Below are 9 films that contain sulfur with their ionisation energy, band gap and surface energy. We computed them with PBE, using Quantum ESPRESSO 7.5.

| crystal | crystal structure | film | ionisation energy (eV) | band gap (eV) | surface energy (J/m²) |
|---|---|---|---|---|---|
| AgBiS(010) | Pnma | 6.6 Å | 4.820 | 0.52 | 0.2 |
| SnPbSeS(11-20) | R3m | 12.8 Å | 4.518 | 0.93 | 0.2 |
| Cd3TeSeS(010) | Imm2 | 8.8 Å | 5.412 | 1.16 | 0.2 |
| Zn5Se4S(11-20) | R3m | 8.0 Å | 5.793 | 1.94 | 0.3 |
| Mg2TeS(010) | Cm | 6.5 Å | 5.576 | 2.44 | 0.4 |
| NaS(11-20) | P6_3/mmc | 9.0 Å | 4.078 | 1.39 | 0.4 |
| Zn4CdS5(100) | I-4m2 | 5.9 Å | 5.844 | 2.00 | 0.4 |
| MgZn4S5(11-20) | R3m | 5.8 Å | 6.168 | 2.72 | 0.4 |
| Hf2SN2(11-20) | P6_3/mmc | 5.4 Å | 6.281 | 1.44 | 1.3 |

Crystals with a higher ionisation energy mostly have a larger band gap as well. Not all crystals follow this. Hf2SN2(11-20) has a higher ionisation energy than Mg2TeS(010), 6.281 eV against 5.576 eV. Its band gap, 1.44 eV, is still smaller than the 2.44 eV of Mg2TeS(010). AgBiS(010) and NaS(11-20) break the trend too. The ionisation energy is 4.820 eV for AgBiS(010) and 4.078 eV for NaS(11-20), so it is higher for AgBiS(010). The band gap is 0.52 eV for AgBiS(010) and 1.39 eV for NaS(11-20), so AgBiS(010)'s band gap is smaller. The 3 crystals that contain zinc have a mean ionisation energy of 5.935 eV. For the others, the mean is 5.114 eV. Hf2SN2(11-20) has the highest ionisation energy, at 6.281 eV. NaS(11-20) has the lowest ionisation energy, at 4.078 eV.